The table below gives the defect formation energy and maximum shift of a host atom of 8 oxygen vacancies, which I calculated with MACE-MPA-0+D3(BJ) in MACE.

```
crystal     crystal structure                                                               defect  defect formation energy (eV)  max. shift of a host atom (Å)
Si2GeSnO8                Cmm2            O vacancy (next to 1 Ge, 1 Si and 1 Sn), cell of 23 atoms                           5.2                           0.47
InCuO2               P6_3/mmc                                          O vacancy, cell of 31 atoms                           4.4                           0.58
LiTaO3                    R3c                                          O vacancy, cell of 39 atoms                           6.6                           0.18
ThSiO4               I4_1/amd                                          O vacancy, cell of 35 atoms                           5.9                           0.13
BaSr2Ti3O9              P-3m1                            O vacancy (site 1 of 2), cell of 29 atoms                           5.3                           0.19
Si3As2O9               P6_3/m                  O vacancy (next to 1 As and 1 Si), cell of 27 atoms                           4.7                           0.42
CdH2O2                  P-3m1  O vacancy, +1% biaxial strain in the (0001) plane, cell of 44 atoms                           3.9                           1.14
Sr3Ti2O7               I4/mmm                            O vacancy (site 3 of 3), cell of 23 atoms                           5.3                           0.14
```

As a rule, a larger maximum shift of a host atom goes with a lower defect formation energy here, with some exceptions. The O vacancy in Si2GeSnO8 goes against this. Its maximum shift of a host atom is larger than that of the O vacancy in Si3As2O9 (0.47 Å against 0.42 Å), yet its defect formation energy is higher (5.2 eV against 4.7 eV).